**Table of surface energy, band gap, ionisation energy and electron affinity for films with (001) faces that contain oxygen**

The table below lists the surface energy, band gap, ionisation energy and electron affinity of 8 films with (001) faces that contain oxygen, all calculated with PBE in Quantum ESPRESSO 7.5.

```
crystal,crystal structure,film,surface energy (J/m²),band gap (eV),ionisation energy (eV),electron affinity (eV)
ZnBi2O6(001),P4_2/mnm,5.0 Å,1.4,0.425,6.7,6.2
HfSnO4(001),P2/c,10.6 Å,1.2,2.132,5.9,3.8
ZrO2(001),I4_1/amd,10.8 Å,1.1,3.154,5.9,2.8
TaAlO4(001),P2/c,4.9 Å,1.2,2.763,6.8,4.0
GeO2(001),P4_32_12,7.3 Å,1.4,1.961,8.1,6.1
Ba2HfO4(001),I4/mmm,20.3 Å,0.5,2.678,3.6,0.9
CaMoO4(001),I4_1/a,5.8 Å,0.4,3.624,7.4,3.8
HfSiO4(001),I4_1/a,5.3 Å,0.9,4.381,7.4,3.0
```

The largest band gap belongs to HfSiO4(001) (4.381 eV), the smallest to ZnBi2O6(001) (0.425 eV). There is a rough inverse trend. A higher surface energy usually comes with a smaller band gap. This does not hold for ZrO2(001) and Ba2HfO4(001), though: the surface energy of ZrO2(001) is higher (1.1 J/m² compared with 0.5 J/m²), yet its band gap is larger than that of Ba2HfO4(001) (3.154 eV compared with 2.678 eV).